Using VASP 6.6.1 with PBE, we calculated the net spin moment per atom and Young's modulus of 16 crystals that contain nickel. Here are the numbers.

| crystal | net moment per atom (μB) | Young's modulus (GPa) |
|---|---|---|
| Fe2Co2NiPt (P4/mmm) | 1.696 | 185 |
| Ni3Pd (Cu3Au type) | 0.602 | 215 |
| CsRbNi2Cl6 (P-6m2) | 0.400 | 16 |
| ZrNiF6 (Fm-3m) | 0.250 | 92 |
| TiNiF6 (Fm-3m) | 0.250 | 103 |
| Na2NiO2 (I4/mmm) | 0.400 | 22 |
| TaNiO4 (Cmmm) | 0.191 | 191 |
| FeNi2Pt (Pmmm) | 1.109 | 202 |
| FeCoNi2 (P4/mmm) | 1.399 | 250 |
| NiCu (P4/mmm) | 0.252 | 166 |
| Ni4N (Pm-3m) | 0.306 | 171 |
| NiMoSi (half-Heusler) | 0.526 | 118 |
| Al2CoNi (I4/mmm) | 0.173 | 184 |
| NiPd (WC type) | 0.554 | 138 |
| Fe3Co2Ni (P4/mmm) | 2.088 | 153 |
| NiO (R-3m) | 0.000 | 202 |

- Looking at the Young's modulus, FeCoNi2 comes out on top with 250 GPa, and CsRbNi2Cl6 comes last with 16 GPa.
- The Young's modulus does not follow the net spin moment per atom in any obvious way here.
- The 4 crystals that contain iron have a mean Young's modulus of 198 GPa, compared with 135 GPa for the others.